The table below lists the electron affinity and ionisation energy of 8 films that contain gallium. All values were calculated with HSE06@PBE in GPAW. Before these calculations, all structures had been relaxed with PBE.

```
crystal          crystal structure    film  electron affinity (eV)  ionisation energy (eV)
Al3GaAs3P(010)                  Cm   4.0 Å                    3.44                     6.1
AlGa2Sb3(11-20)               P3m1   8.8 Å                    3.70                     5.0
AlGaSbP(11-20)                 R3m   8.3 Å                    3.79                     5.3
Al2GaAs3(100)                I-4m2   8.1 Å                    3.81                     5.6
Al2GaAsP2(010)                Imm2  11.8 Å                    3.98                     5.7
Ga3InN4(010)                    Cm   8.3 Å                    4.29                     6.4
GaInS3(010)                     Cm   7.6 Å                    4.37                     7.0
GaInO3(100)                   C2/m  19.4 Å                    4.83                     8.0
```

At the top end, the ionisation energy of GaInO3(100) was 8.0 eV. At the bottom end was AlGa2Sb3(11-20), with an ionisation energy of 5.0 eV. I found that a higher ionisation energy usually went together with a larger electron affinity. This did not hold for Al3GaAs3P(010) and AlGaSbP(11-20). The ionisation energy of Al3GaAs3P(010) was higher, 6.1 eV against 5.3 eV, yet its electron affinity was smaller, 3.44 eV against 3.79 eV. Averaged over the 3 crystals that contain indium, the ionisation energy was 7.1 eV. For the other crystals it was 5.5 eV.